Band gap and effective electron mass of crystals that contain oxygen, calculated values

Calculated band gap and effective electron mass of 6 crystals that contain oxygen are collected in the table. All values were obtained with AM05 in Quantum ESPRESSO. The geometries entering these calculations had been relaxed with PBEsol.

```
crystal	structure	band gap (eV)	electron mass (mₑ)
ScInO3	R3c	2.845	0.4
Mg2GeO4	spinel	3.261	0.3
TiO2	P3_221	3.441	1.1
GeC3O8	C2	4.203	0.9
ZrHfO4	P-4m2	4.224	0.8
HfO2	Pca2_1	4.443	1.8
```

The band gap is largest for HfO2 (4.443 eV) and smallest for ScInO3 (2.845 eV). Where the effective electron mass is larger, the band gap is usually larger too. TiO2 departs from this trend. Its effective electron mass is larger than that of ZrHfO4 (1.1 mₑ against 0.8 mₑ), yet its band gap is smaller (3.441 eV against 4.224 eV).